Using PBE as implemented in SIESTA 5.4.2, the band gap, ionisation energy and surface energy were calculated for 10 films with (110) faces that contain oxygen. The results are shown below.

| crystal | crystal structure | film | band gap (eV) | ionisation energy (eV) | surface energy (J/m²) |
|---|---|---|---|---|---|
| HfTiO4(110) | I4_1/amd | 4.8 Å | 3.1 | 7.337 | 1.0 |
| VCrO4(110) | I4_1md | 6.8 Å | 0.3 | 6.186 | 0.7 |
| Sc2Si2O7(110) | C2/m | 15.4 Å | 3.9 | 7.046 | 0.9 |
| ZrSiO4(110) | I4_1/amd | 7.1 Å | 4.0 | 7.661 | 1.2 |
| Ta2O5(110) | Cmmm | 11.1 Å | 2.3 | 6.366 | 0.6 |
| Na2HgO2(110) | I4/mmm | 7.4 Å | 1.8 | 4.508 | 0.3 |
| HfSnO4(110) | C2/m | 11.3 Å | 2.0 | 7.065 | 0.8 |
| TiO2(110) | I4_1/amd | 5.4 Å | 2.8 | 7.032 | 0.9 |
| Mg2CdO3(110) | I4/mmm | 4.4 Å | 1.4 | 4.503 | 0.8 |
| Ge2N2O(110) | Imm2 | 8.8 Å | 1.7 | 6.701 | 1.5 |

Looking down the band gap column, the largest value belongs to ZrSiO4(110) (4.0 eV) and the smallest to VCrO4(110) (0.3 eV). As a rule, the band gap and the ionisation energy rise together here, although the rule need not hold for every pair. Not every pair follows this. Although TiO2(110) has a larger band gap than HfSnO4(110) (2.8 eV against 2.0 eV), its ionisation energy is lower (7.032 eV against 7.065 eV).